Listed here are 19 point defects in crystals that contain gallium with their distance to the site's neighbours and change in volume per atom. All values were calculated with PBE in VASP 6.6.1.

| crystal | crystal structure | defect | mean distance to neighbours (Å) | change in volume (%) |
|---|---|---|---|---|
| GaCd2CuSe4 | I-42m | Pb-doped, cell of 32 atoms | 2.820 | 2.864 |
| Al5GaAs2N4 | P3m1 | Si-doped, cell of 48 atoms | 2.284 | 3.469 |
| Ga2CdO4 | spinel | Pb-doped, cell of 28 atoms | 2.309 | 4.494 |
| MgGa4CdO8 | F-43m | 12.5% Sn | 2.138 | 3.946 |
| Sc4Al2GaN7 | I4mm | 7.14% C | 2.218 | 0.904 |
| AlGaCu2S4 | I-4 | Hg-doped, cell of 32 atoms | 2.529 | 2.150 |
| GaCuSe2 | I-42d | Zn-doped, cell of 32 atoms | 2.475 | -0.303 |
| Ga3InN4 | P3m1 | Al-doped, cell of 32 atoms | 1.943 | -0.594 |
| GaIn4Sb3As2 | R3m | Sn-doped, cell of 30 atoms | 2.809 | 0.732 |
| Al2GaInP4 | Cm | 12.5% Si | 2.321 | -0.457 |
| GaAlN2 | P-4m2 | 12.5% Si | 2.223 | 11.515 |
| AlGa2SbP2 | P3m1 | Ge-doped, cell of 24 atoms | 2.443 | 0.315 |
| Ga3BiAs2 | Cm | 25% Ge | 2.470 | -0.155 |
| GaAl3N4 | Pmc2_1 | Sc-doped, cell of 32 atoms | 2.060 | 2.137 |
| Al3Ga3SbAs5 | P3m1 | P-doped, cell of 36 atoms | 2.427 | -0.708 |
| AlGa3P4 | Amm2 | S-doped, cell of 32 atoms | 2.476 | 0.379 |
| AlGaIn2O6 | P-6m2 | N-doped, cell of 30 atoms | 1.957 | 0.606 |
| GaSb | R3m | Si-doped, −1.5% biaxial strain in the (111) plane, cell of 32 atoms | 2.647 | 0.378 |
| Al3Ga2Sb4As | R3m | 16.7% Hg | 2.781 | 0.788 |

The change in volume per atom ranges from -0.708 % for P-doped Al3Ga3SbAs5 to 11.515 % for GaAlN2 with 12.5% Si. Between change in volume per atom and distance to the site's neighbours, the table shows no evident trend.